We begin with a table of 6 crystals of space group P4/mmm and their density of states near the Fermi level and degree of spin polarisation near the Fermi level. The values come from calculations with LDA, carried out in GPAW 26.7.0. The crystal structures were relaxed beforehand with r2SCAN, a different method from the one used for these values.

| crystal | DOS within 0.2 eV of the Fermi level (states/eV per atom) | degree of spin polarisation (%) |
|---|---|---|
| ZrRuPb2O6 | 0.4 | 3.6 |
| Mn4Ga5Ni | 0.5 | 24.3 |
| Mn4In5Ni | 0.8 | 36.8 |
| Ba2NbFeO6 | 0.3 | 42.1 |
| Ba2TaFeO6 | 0.2 | 49.8 |
| CdCoO2 | 1.2 | 96.3 |

For these crystals the degree of spin polarisation near the Fermi level does not follow the density of states near the Fermi level in any clear way. Of all the crystals listed, CdCoO2 has the highest density of states near the Fermi level, at 1.2 states/eV per atom. The lowest density of states near the Fermi level belongs to Ba2TaFeO6, at 0.2 states/eV per atom.